Calculations with PBEsol in VASP provided the surface energy and minimum direct gap of 16 films that contain lithium, which are listed in the table below.

```
crystal         crystal structure    film  surface energy (J/m²)  minimum direct gap (eV)
LiBr(10-10)              wurtzite  10.7 Å                    0.2                    4.868
LiAlH4(110)                 P-43m   5.7 Å                    0.1                    4.666
Li5AlO4(010)                 Pmmn  12.8 Å                    1.0                    3.365
LiH(110)                rock salt   5.6 Å                    0.8                    3.149
LiNbO3(001)                  C2/c   4.9 Å                    1.7                    3.023
LiHC2O2(010)                  P-1  14.1 Å                    0.3                    2.984
Li2SnO3(100)               Cmc2_1  10.1 Å                    0.6                    2.291
BaLiTeF(100)               P4/nmm   4.5 Å                    0.5                    2.217
Li2TiO3(010)                 C2/c  12.8 Å                    2.1                    1.928
LiBeAs(100)                P4/nmm  11.2 Å                    0.7                    1.582
NaLi5P2(11-20)               P3m1  10.8 Å                    0.7                    1.144
LiScTe2(11-20)                R3m   6.9 Å                    0.4                    1.102
Li2ScBiS4(010)               C2/m   5.7 Å                    0.9                    0.727
Li2SnN2(11-20)              P-3m1   8.1 Å                    1.6                    0.708
Li9BiSb2(001)                Immm   6.9 Å                    0.6                    0.402
Sr2Li2TeC(100)             Pmn2_1   8.2 Å                    0.5                    0.304
```

Among these crystals, LiBr(10-10) has the largest minimum direct gap, at 4.868 eV, and Sr2Li2TeC(100) the smallest, at 0.304 eV. Knowing the minimum direct gap of a crystal in this table gives no clear indication of its surface energy. The surface energy of LiNbO3(001) is 1.7 J/m² and that of LiHC2O2(010) is 0.3 J/m², a clear difference, even though their minimum direct gap is nearly equal at 3.023 eV and 2.984 eV.